### Calculation of band gaps for crystals of four elements

Below, 11 crystals of four elements are listed together with their band gaps, which were obtained from WC calculations in GPAW. The structures used here had been relaxed beforehand with HSE06. The mean atomic mass in the table is not a result of the calculations but follows from the formula.

```
crystal       structure  band gap (eV)  mean atomic mass (u)
Al2Ag2TeSe3          C2          1.032                 79.28
In2Ag2TeSe3          C2          0.000                101.24
Hf2SiGeO8          P2/c          4.875                 48.81
Cd2SiSnP4           I-4          1.072                 61.94
Nb2Co2SiGe        P-4m2          0.929                 67.40
K2TaNbO6            R3m          2.190                 44.80
Mg4ZnHgAs4         P3m1          0.000                 66.29
ZnSiAsP      I2_12_12_1          1.146                 49.84
Zr2HfTiO8          Cmm2          2.646                 44.73
Sr2ZrHfO6          I4/m          3.809                 54.09
CdSiAsP              Cc          1.118                 61.60
```

Where the mean atomic mass is higher, the band gap is mostly smaller. This tendency is not followed by Al2Ag2TeSe3 and Mg4ZnHgAs4. Although Al2Ag2TeSe3 has the higher mean atomic mass (79.28 u, compared with 66.29 u for Mg4ZnHgAs4), its band gap of 1.032 eV is larger than the 0.000 eV of Mg4ZnHgAs4. For the 3 entries that contain hafnium, the mean band gap comes to 3.777 eV. The other entries give a mean of 0.936 eV.